For 15 crystals that contain selenium, the table gives the effective hole mass and band gap as calculated with PBE+D3 in GPAW 26.7.0. The calculations start from structures relaxed earlier with PBE+D3(BJ).

| crystal | structure | hole mass (mₑ) | band gap (eV) |
|---|---|---|---|
| Ga2TeSe | P3m1 | 0.12 | 0.3 |
| BiSbTeSe2 | R3m | 0.12 | 0.3 |
| GaInTeSe | R3m | 0.13 | 0.4 |
| Ga3InTeSe3 | P3m1 | 0.13 | 0.4 |
| In6Se5S | Cm | 0.13 | 0.4 |
| GaIn2Se2S | Cm | 0.16 | 0.4 |
| GaIn2Se3 | Cm | 0.13 | 0.4 |
| In4Se3S | Cm | 0.16 | 0.4 |
| Ga4TeSe3 | P3m1 | 0.15 | 0.5 |
| Sn3Se5S | R3 | 0.59 | 0.5 |
| As2Se3 | C2/m | 0.22 | 0.5 |
| In2SeS | R3m | 0.21 | 0.5 |
| Ga3InSe4 | P3m1 | 0.17 | 0.6 |
| Ga4In4Se5S3 | P3m1 | 0.25 | 0.6 |
| In2SeS | P-1 | 0.32 | 0.7 |

The effective hole mass and the band gap tend to increase together across the table. The tendency does not hold for Sn3Se5S and Ga3InSe4: the effective hole mass of Sn3Se5S is larger (0.59 mₑ against 0.17 mₑ), but its band gap, 0.5 eV, is smaller than that of Ga3InSe4, 0.6 eV.